Here are effective hole mass, mean nearest-neighbour distance and band gap of 17 crystals of space group P1 that contain tellurium. Every number comes from an r2SCAN calculation in VASP.

```
crystal        hole mass (mₑ)  mean nearest-neighbour distance (Å)  band gap (eV)
Cs4Te3Se3                1.66                               3.0387          1.001
CdPb3Te2SeS              0.34                               3.0258          0.844
Cd4HgTe4Se               0.16                               2.7555          0.735
CdHg5Te6                 0.58                               2.7235          0.829
Cd5Hg3Te6SeS             0.11                               2.7230          0.343
Cd4TeSeS2                0.29                               2.5974          0.955
Al2CuAgTe4               0.31                               2.5921          0.383
Zn3Cd3Te4SeS             0.25                               2.5732          0.744
Cd12TeSeS10              0.42                               2.5621          1.217
Hf2Sn2Te3Se4S            0.79                               2.5483          0.789
Zn12Te10SeS              0.29                               2.5441          1.688
Ga4Te5Se                 0.31                               2.5412          1.127
Li2AlGaTe2Se2            0.47                               2.5088          2.536
Li2AlGaTeSe3             0.53                               2.4664          2.679
Ga2TeSe2                 0.37                               2.4335          1.570
Zn4TeSe2S                0.32                               2.4199          1.350
GeSnTeS3                 0.95                               2.3197          1.886
```

Sorting by band gap roughly reverses the order by mean nearest-neighbour distance, with a larger band gap usually meaning a smaller mean nearest-neighbour distance. Cs4Te3Se3 and Al2CuAgTe4 do not fit the tendency. The band gap of Cs4Te3Se3 is larger (1.001 eV against 0.383 eV), while its mean nearest-neighbour distance is larger (3.0387 Å against 2.5921 Å). A further exception is CdPb3Te2SeS against Cd5Hg3Te6SeS. CdPb3Te2SeS has 0.844 eV for band gap and Cd5Hg3Te6SeS has 0.343 eV, so CdPb3Te2SeS has the larger band gap, while the mean nearest-neighbour distance of CdPb3Te2SeS (3.0258 Å) is larger than that of Cd5Hg3Te6SeS (2.7230 Å).